Using SevenNet-l3i5 in SevenNet 0.13.0, the elastic constant C44 and Young's modulus were calculated for 7 crystals that contain antimony, and the results are tabulated below. The mean atomic mass column follows directly from each formula and was not calculated.

| crystal | structure | mean atomic mass (u) | C44 (GPa) | Young's modulus (GPa) |
|---|---|---|---|---|
| Ga5SbAs3P | R3m | 72.61 | 26.4 | 75 |
| GeSb2Te2Se2 | R-3m | 104.18 | 12.3 | 34 |
| Al2SbAs | R3m | 62.66 | 20.9 | 60 |
| Sr2NbSbO6 | P4/mmm | 48.59 | 35.2 | 147 |
| In5Sb4As | R3m | 113.61 | 11.8 | 35 |
| Ru3Sb | Cu3Au type | 106.24 | 51.4 | 125 |
| AlBSbAs | R3m | 58.62 | 27.4 | 80 |

On the whole, the Young's modulus rises with the elastic constant C44. For GeSb2Te2Se2 and In5Sb4As the order is different: GeSb2Te2Se2 has the higher elastic constant C44 (12.3 GPa versus 11.8 GPa), while its Young's modulus (34 GPa) is lower than that of In5Sb4As (35 GPa). The Young's modulus of Sr2NbSbO6 is the highest in the table, at 147 GPa, and that of GeSb2Te2Se2 the lowest, at 34 GPa.